### Table of elastic constant C33, Poisson's ratio, shear modulus and minimum optical phonon frequency for crystals of space group P4/nmm

This section reports calculated values of the elastic constant C33, Poisson's ratio, shear modulus and minimum optical phonon frequency for 10 crystals of space group P4/nmm. All calculations were carried out in the unnamed code at the PBEsol level.

| crystal | C33 (GPa) | Poisson's ratio | shear modulus (GPa) | min. optical phonon at Γ (cm⁻¹) |
|---|---|---|---|---|
| ZrCoGe2 | 190 | 0.244 | 86.52 | 100.01 |
| La2SbTe3 | 96 | 0.271 | 32.83 | 30.38 |
| MoSiAs | 309 | 0.283 | 89.78 | 128.36 |
| PaSb2 | 141 | 0.289 | 45.41 | 55.55 |
| ThCu2Ge2 | 165 | 0.316 | 54.09 | 41.46 |
| BaCuTe2 | 68 | 0.323 | 16.43 | 29.76 |
| CaCdBiF | 62 | 0.325 | 18.59 | 48.03 |
| Ta2Ni3 | 389 | 0.334 | 87.29 | 60.72 |
| V2Pd | 251 | 0.377 | 53.64 | 89.27 |
| VAu | 229 | 0.399 | 41.71 | 98.73 |

Among the entries, MoSiAs has the highest minimum optical phonon frequency, at 128.36 cm⁻¹, and BaCuTe2 has the lowest minimum optical phonon frequency, at 29.76 cm⁻¹. The minimum optical phonon frequency and the elastic constant C33 show a broad tendency to go together. Crystals with a higher minimum optical phonon frequency mostly also have a higher elastic constant C33. The trend does not hold for all pairs. The minimum optical phonon frequency of ZrCoGe2 is higher than that of Ta2Ni3 (100.01 cm⁻¹ against 60.72 cm⁻¹), but its elastic constant C33 is lower (190 GPa against 389 GPa).